# Computed substitution energy and distance to the site's neighbours for silicon-doped crystals

I calculated the substitution energy and distance to the site's neighbours of 13 silicon-doped crystals with MACE-MPA-0, running MACE, and set out the values in the table below.

```
crystal,crystal structure,defect,substitution energy (eV),mean distance to neighbours (Å)
Ga4GeO8,C2/m,"Si-doped, cell of 26 atoms",-1.506,1.844
TaNb2AsP2,Cm,"Si-doped, cell of 36 atoms",1.174,2.582
AlGaO3,R3c,"Si-doped, cell of 40 atoms",-1.215,1.837
ScAl2N3,P6_3mc,"Si-doped, cell of 36 atoms",0.343,1.768
AlNi,CsCl type,"Si-doped, cell of 32 atoms",2.247,2.575
Ca4BiAs,I4mm,"Si-doped, cell of 30 atoms",1.441,3.215
TiTaAl4,Amm2,"Si-doped, cell of 36 atoms",0.022,2.820
Al3B2AsP4,R3m,"Si-doped, cell of 40 atoms",0.623,2.263
Al2In4Sb3As3,P3m1,"Si-doped, cell of 36 atoms",0.856,2.510
AlGa3P4,P-43m,"Si-doped, cell of 32 atoms",0.856,2.292
InAlN2,R3m,"Si-doped, cell of 28 atoms",-3.663,1.780
Al2Mo3C,P4_132,"Si-doped, cell of 24 atoms",0.983,2.393
Ti4C3,R-3m,"Si-doped, cell of 28 atoms",1.054,2.416
```

Of the crystals in the table, Si-doped AlNi has the highest substitution energy, 2.247 eV, and Si-doped InAlN2 the lowest, -3.663 eV. On the whole, crystals with a higher substitution energy also have a larger distance to the site's neighbours, although the rule is not without exceptions. A counterexample: Si-doped Al2Mo3C (substitution energy 0.983 eV, distance to the site's neighbours 2.393 Å) and Si-doped TiTaAl4 (substitution energy 0.022 eV, distance to the site's neighbours 2.820 Å). The substitution energy of Si-doped Al2Mo3C is higher, yet its distance to the site's neighbours is smaller. All defect energies refer to neutral defects, with atoms exchanged with the pure elements.